Calculated density of states near the Fermi level and work function of films that contain tungsten

The table below gives calculated values of the density of states near the Fermi level and work function for 15 films that contain tungsten. All calculations used WC as implemented in GPAW 26.7.0. The crystal structures used here had previously been relaxed with PBEsol.

```
crystal           crystal structure                     film  DOS within 0.2 eV of the Fermi level (states/eV per atom)  work function (eV)
W2MoSi6(001)                   Fmmm                   20.4 Å                                                       0.31               4.353
WMoSi4(110)                    Cmme                    5.9 Å                                                       0.44               4.895
Hf3W3S2O10(010)                   –   10 Å, S at the surface                                                       0.59               4.248
WP(110)                      I4_1md                    4.5 Å                                                       0.62               4.924
Hf3W3Se2O10(010)                  –  10 Å, Se at the surface                                                       0.63               4.018
W3SbP2(11-20)                     –  10 Å, Sb at the surface                                                       0.64               4.504
HfWO4(010)                        –   10 Å, O at the surface                                                       0.66               3.614
WGe2(001)                    I4/mmm                   12.3 Å                                                       0.70               4.528
HfNi2Pt2W(100)                    –   8 Å, Pt at the surface                                                       0.87               5.170
HfNi4W(100)                       –   8 Å, Ni at the surface                                                       0.91               4.956
WMoN(110)                    I4_1md                    4.5 Å                                                       0.97               4.254
TaWMo(100)                        –   8 Å, Mo at the surface                                                       0.98               4.141
Ta5Re2W5Mo3(100)                  –   8 Å, Re at the surface                                                       1.00               4.226
Fe2Co3W(010)                      –   12 Å, W at the surface                                                       1.21               4.947
TiW(010)                       Cmmm                    9.0 Å                                                       1.42               4.740
```

The density of states near the Fermi level ranges from 0.31 states/eV per atom for W2MoSi6(001) to 1.42 states/eV per atom for TiW(010). In the present data, density of states near the Fermi level and work function vary largely independently of each other.